Below you will find 13 crystals that contain oxygen. Their maximum atomic spin moments were calculated with r2SCAN, and VASP was the program used. The structures used here were relaxed beforehand with a different method, PBE+U. Keep in mind that the mean atomic mass needs no calculation of this kind, since the formula already fixes it.

```
crystal       structure  mean atomic mass (u)  max. spin moment of an atom (μB)
Li4V5Cr3O16          Cm                    25                               2.9
Fe3B2O6            Pnnm                    26                               3.6
NiHgC2O6            R-3                    38                               1.7
Ba2V3O9            P2_1                    41                               1.0
Na2Co2C2O7           Cc                    23                               2.6
Rb2Mn3Ge5O14         P1                    38                               4.5
BaVOF4             Fdd2                    40                               1.1
Mn2Ni3O8           C2/m                    32                               3.0
VFe2Ag3O6          C2/m                    49                               4.1
Ni2Bi3O7         Cmc2_1                    71                               1.6
Sr2CaMn4O8         Cmmm                    38                               4.0
Li2FeO2F          P-3m1                    20                               4.1
FeAg5Si2O8           C2                    49                               4.0
```

A quick scan shows that the maximum atomic spin moment ranges from 1.0 μB for Ba2V3O9 up to 4.5 μB for Rb2Mn3Ge5O14. Within this table, knowing the maximum atomic spin moment of a crystal does not help to predict its mean atomic mass in any clear way.